On the Poisson's ratio, shear modulus and minimum optical phonon frequency of crystals that contain strontium

Calculations with PET-OMat-S in UPET gave the Poisson's ratio, shear modulus and minimum optical phonon frequency listed here for 12 crystals that contain strontium.

| crystal | Poisson's ratio | shear modulus (GPa) | min. optical phonon at Γ (cm⁻¹) |
|---|---|---|---|
| SrVAs2 (P2_1/c) | 0.39 | 8.84 | 30.2 |
| SrTiMnSe4 (Imma) | 0.32 | 18.55 | −81.8 |
| SrAsH (R3m) | 0.26 | 18.83 | 108.5 |
| SrPH (R3m) | 0.25 | 20.80 | 144.8 |
| SrGa2As2 (P2_1/c) | 0.25 | 24.29 | 42.5 |
| SrAlSn (P-6m2) | 0.23 | 27.03 | −49.5 |
| SrPd2 (cubic Laves) | 0.33 | 30.50 | 80.3 |
| SrMn2O4 (I4_1/a) | 0.33 | 38.37 | 21.8 |
| SrNi2O3 (Cmmm) | 0.25 | 50.35 | 100.4 |
| SrSnO3 (cubic perovskite) | 0.25 | 86.65 | 56.0 |
| SrZrN2 (R-3m) | 0.21 | 102.81 | 38.4 |
| SrHfN2 (R-3m) | 0.21 | 110.17 | 77.4 |

No clear relation between minimum optical phonon frequency and shear modulus showed up in this table. Imaginary phonon frequencies were written as negative values in the table. Such a value indicated that the structure, in this form, was not stable.